# Density and mean nearest-neighbour distance of crystals that contain barium, calculated values

I calculated the density and mean nearest-neighbour distance of 8 crystals that contain barium with PBEsol in GPAW 26.7.0. The results are in the table. The mean atomic masses are taken from the formulas and were not calculated.

```
crystal	structure	density (g/cm³)	mean atomic mass (u)	mean nearest-neighbour distance (Å)
BaPd2As2	Fmmm	8.009	100.00	2.73
Ba2IClF2	P4mm	4.986	79.17	2.88
BaTiAl2O6	R32	5.168	33.52	1.93
Ba3SrNb2O9	P-3m1	5.934	55.29	2.16
BaHf2PbO6	Pmm2	9.211	79.75	2.19
BaCd2S3	Cmmm	4.693	76.39	2.63
BaLi2Se2	I4/mmm	4.550	61.83	2.73
RbBa3	P6_3/mmc	3.212	124.36	4.38
```

RbBa3 has the largest mean nearest-neighbour distance in the table (4.38 Å). The smallest mean nearest-neighbour distance belongs to BaTiAl2O6 (1.93 Å). On the whole, the mean nearest-neighbour distance is larger where the mean atomic mass is higher. Compare BaHf2PbO6 with BaLi2Se2: mean atomic mass 79.75 u against 61.83 u, mean nearest-neighbour distance 2.19 Å against 2.73 Å. The mean atomic mass of BaHf2PbO6 is higher, and still its mean nearest-neighbour distance is smaller.